Grüneisen parameter and minimum optical phonon frequency, calculated for crystals of space group P3m1

Calculated values of Grüneisen parameter and minimum optical phonon frequency are given for 6 crystals of space group P3m1. The calculations used PET-OMAD-S in UPET 0.3.1.

<table>
<tr><th>crystal</th><th>Grüneisen parameter at 300 K</th><th>min. optical phonon at Γ (cm⁻¹)</th></tr>
<tr><td>ZnCdSe2</td><td>0.718</td><td>41.15</td></tr>
<tr><td>Ga2SbAs</td><td>0.829</td><td>46.17</td></tr>
<tr><td>Mg2TeS</td><td>0.302</td><td>54.73</td></tr>
<tr><td>MgZn2O3</td><td>0.575</td><td>77.40</td></tr>
<tr><td>AlB2SbP2</td><td>0.763</td><td>93.55</td></tr>
<tr><td>Al2GaN3</td><td>0.777</td><td>143.98</td></tr>
</table>

The data show no evident relation between the Grüneisen parameter and the minimum optical phonon frequency. The Grüneisen parameter is almost equal for AlB2SbP2 and Al2GaN3, at 0.763 and 0.777, yet their minimum optical phonon frequency differs clearly, 93.55 cm⁻¹ against 143.98 cm⁻¹.